### Change in volume per atom and substitution energy in selenium-doped crystals

I calculated the change in volume per atom and substitution energy of 8 selenium-doped crystals with PET-OMat-S in UPET 0.3.1, and the table below lists the results.

| crystal | crystal structure | defect | change in volume (%) | substitution energy (eV) |
|---|---|---|---|---|
| Co2B | I4/mcm | Se-doped, cell of 24 atoms | 6.095 | 3.0 |
| Sc2S3 | C2/m | Se-doped, cell of 30 atoms | 0.702 | 0.4 |
| AlP | wurtzite | Se-doped, cell of 36 atoms | 0.334 | 0.0 |
| Hf4C3N | Pm-3m | Se-doped, cell of 32 atoms | 3.827 | 2.3 |
| TiMo3C2N2 | P-3m1 | Se-doped, cell of 32 atoms | 3.675 | 2.5 |
| PbS | rock salt | Se-doped, cell of 32 atoms | 0.742 | 0.0 |
| Ga3SbAsP | P3m1 | Se-doped, cell of 24 atoms | -0.979 | -0.7 |
| Zn2Cd2HgS5 | R3m | Se-doped, cell of 30 atoms | 0.969 | 0.0 |

Of all entries, Se-doped Co2B comes out with the highest substitution energy (3.0 eV), while Se-doped Ga3SbAsP has the lowest (-0.7 eV). On the whole, the substitution energy is higher where the change in volume per atom is larger.

Compare Se-doped Zn2Cd2HgS5 with Se-doped Sc2S3: the first has the larger change in volume per atom (0.969 % against 0.702 %) and still the lower substitution energy (0.0 eV against 0.4 eV). For the 3 entries that contain sulfur, the mean substitution energy comes to 0.1 eV, compared with 1.4 eV for all others. I treat the defects as neutral and give their energies for atoms exchanged with the pure elements.